### Minimum direct gap and transverse speed of sound in crystals of two elements

Listed here are 7 crystals of two elements with their minimum direct gap and transverse speed of sound, as calculated with PBE+U in VASP 6.6.1.

```
crystal    structure  minimum direct gap (eV)  transverse speed of sound (km/s)
CuI      zinc blende                     2.12                               1.5
ZnSe     zinc blende                     1.48                               2.3
CuCl     zinc blende                     2.07                               1.7
Cu2O           Pn-3m                     0.79                               1.1
MgSe     zinc blende                     2.54                               2.3
Cu2S           Pn-3m                     2.32                               0.9
CuBr     zinc blende                     1.81                               1.5
```

The minimum direct gap does not follow the transverse speed of sound in any clear way here.